## Distance to the site's neighbours and change in volume per atom of point defects in crystals that contain lanthanum

Each row of the table belongs to one of 13 point defects in crystals that contain lanthanum and gives distance to the site's neighbours and change in volume per atom, calculated with SevenNet-l3i5+D3(BJ) in SevenNet.

| crystal | crystal structure | defect | mean distance to neighbours (Å) | change in volume (%) |
|---|---|---|---|---|
| LiLa4AuO8 | Cmmm | Ba-doped, cell of 28 atoms | 2.6060 | 2.7 |
| LaLuY2O6 | P3m1 | Sn-doped, cell of 40 atoms | 2.4152 | 0.6 |
| La2O3 | P-3m1 | Er-doped, cell of 45 atoms | 2.4086 | -1.1 |
| LaClO | P4/nmm | N-doped, cell of 24 atoms | 2.3759 | 0.5 |
| LaYO3 | P-3m1 | 16.7% F | 2.3479 | 0.9 |
| La2YAlO6 | R-3 | Lu-doped, cell of 40 atoms | 2.1729 | -0.9 |
| La2MgGeO6 | R-3 | In-doped, cell of 40 atoms | 2.1204 | 3.6 |
| LaVO4 | P2_1/c | S-doped, cell of 24 atoms | 2.1016 | 3.4 |
| LaYTa2O8 | P2 | Nb-doped, cell of 24 atoms | 2.0555 | 0.0 |
| La2MgCoO6 | R-3 | Rh-doped, cell of 40 atoms | 2.0019 | 2.1 |
| LaAlO3 | Cmcm | Ge-doped, cell of 30 atoms | 1.9094 | 0.7 |
| LaLuSi2O7 | C2 | 25% Al | 1.7637 | 1.5 |
| LaBN2 | P-1 | C-doped, cell of 24 atoms | 1.5395 | 1.0 |

At the top of the range, Ba-doped LiLa4AuO8 reaches a distance to the site's neighbours of 2.6060 Å. At the bottom stands C-doped LaBN2 with 1.5395 Å. Comparing the distance to the site's neighbours with the change in volume per atom row by row gives no clear pattern.